For 12 crystals that contain tin I ran BLYP calculations in SIESTA to get the minimum direct gaps. The values are in the table. I used structures relaxed beforehand with PBE. Unlike the other columns, the mean atomic mass is not computed but read off the formula.

| crystal | structure | mean atomic mass (u) | minimum direct gap (eV) |
|---|---|---|---|
| Sn2Pb3Se3S2 | R-3m | 116.01 | 0.3 |
| ScSnSe2I | I-4m2 | 89.70 | 0.8 |
| SnC | P6_3mc | 65.36 | 0.9 |
| MgSn5O6 | P3m1 | 59.49 | 1.2 |
| Zr3Sn3N8 | R3 | 52.99 | 1.2 |
| HfSn3F10 | Pmmm | 51.76 | 2.6 |
| Al2SnPbO6 | R3 | 47.59 | 2.2 |
| SiSnC2 | P3m1 | 42.70 | 1.9 |
| BaAl2SnO6 | R3 | 40.60 | 1.9 |
| NaScSn2O6 | I-42m | 40.14 | 1.4 |
| SrAl2SnO6 | R3 | 35.63 | 2.2 |
| Al2GeSnO6 | R3 | 34.13 | 2.0 |

HfSn3F10 has the largest minimum direct gap in the table (2.6 eV), and Sn2Pb3Se3S2 has the smallest minimum direct gap (0.3 eV). The mean atomic mass and the minimum direct gap tend to move in opposite directions in this table, although a few rows break the pattern. One exception is HfSn3F10: its mean atomic mass is higher than that of NaScSn2O6 (51.76 u against 40.14 u), yet its minimum direct gap is larger (2.6 eV against 1.4 eV).